Calculations with HSE06 in the unnamed code supply the band gap and maximum atomic spin moment of the 8 crystals of two elements gathered in the following table. The structures used here had been relaxed beforehand with r2SCAN+rVV10.

| crystal | structure | band gap (eV) | max. spin moment of an atom (μB) |
|---|---|---|---|
| VSe2 | P6_3/mmc | 0.63 | 1.3 |
| VTe2 | P6_3/mmc | 0.35 | 1.5 |
| NiO | rock salt | 3.03 | 1.8 |
| VTe2 | CdI2 type | 0.00 | 1.9 |
| MoSe2 | Pa-3 | 0.00 | 2.1 |
| VTe2 | Pa-3 | 1.43 | 2.7 |
| CrCl3 | R-3 | 3.86 | 2.8 |
| MnS2 | R-3m | 0.51 | 3.4 |

In this table the band gap and the maximum atomic spin moment show no clear relation. Among the 4 crystals that contain vanadium, the mean maximum atomic spin moment is 1.9 μB, compared with 2.5 μB for the remaining ones. Between VSe2 and MnS2 lies the full spread in maximum atomic spin moment, from 1.3 μB to 3.4 μB.